### Table: mean nearest-neighbour distance, density of states near the Fermi level and work function for films that contain yttrium

We ran PBEsol calculations in VASP 6.6.1 on 9 films that contain yttrium and collected their mean nearest-neighbour distance, density of states near the Fermi level and work function in the table below.

```
crystal           crystal structure                     film  mean nearest-neighbour distance (Å)  DOS within 0.2 eV of the Fermi level (states/eV per atom)  work function (eV)
YSc2N3(10-10)                 P-3m1                   11.3 Å                                2.134                                                      0.300                3.65
YB2(11-20)                   P6/mmm                    8.2 Å                                2.035                                                      0.365                3.07
YNi2Si2(100)                 I4/mmm                    7.8 Å                                2.370                                                      0.648                4.25
LaYNi4Si4(100)                    –    8 Å, Y at the surface                                2.375                                                      0.678                4.32
YCu(110)                  CsCl type                   14.5 Å                                2.835                                                      0.750                3.28
LuYInNi2(010)                  Amm2                    3.8 Å                                2.486                                                      0.757                3.32
Y2Nb2NiPd(110)                    –   9 Å, Ni at the surface                                2.668                                                      0.916                3.25
Y5Mn5Al3Ga2(100)                  –  10 Å, Ga at the surface                                2.587                                                      0.998                3.66
Ca2Y(001)                         –   8 Å, Ca at the surface                                3.515                                                      2.053                2.49
```

The density of states near the Fermi level ranges from 0.300 states/eV per atom for YSc2N3(10-10) up to 2.053 states/eV per atom for Ca2Y(001). The mean nearest-neighbour distance and the density of states near the Fermi level mostly rise together here, with a few crystals out of step. An exception to watch for is YCu(110). Its mean nearest-neighbour distance of 2.835 Å is above the 2.587 Å of Y5Mn5Al3Ga2(100), and still its density of states near the Fermi level (0.750 states/eV per atom) is lower than that of Y5Mn5Al3Ga2(100) (0.998 states/eV per atom).